The following values of the change in volume per atom and substitution energy refer to 6 point defects in crystals that contain tellurium and were obtained from optPBE-vdW calculations performed with VASP.

```
crystal      crystal structure                      defect  change in volume (%)  substitution energy (eV)
Ga3CuAs2Te2              P-4m2  Bi-doped, cell of 32 atoms                 2.145                     0.893
Hf5Te4                    I4/m  Cl-doped, cell of 27 atoms                -1.463                     0.296
In3Te4                    R-3m  Ga-doped, cell of 28 atoms                -1.067                     0.234
Sn2Sb2Te4S               P-3m1  Br-doped, cell of 36 atoms                 0.550                    -0.474
CuAgHgGeTe4                I-4  In-doped, cell of 32 atoms                 0.951                    -0.522
WMo2Te4Se2               P-6m2   V-doped, cell of 36 atoms                -0.357                    -0.590
```

The change in volume per atom does not appear to follow the substitution energy in any systematic way for the crystals listed here. Of all entries, the substitution energy is highest for Bi-doped Ga3CuAs2Te2 and lowest for V-doped WMo2Te4Se2, the values being 0.893 eV and -0.590 eV respectively. All defects considered here are neutral. Their energies are given for exchange of atoms with the pure elements.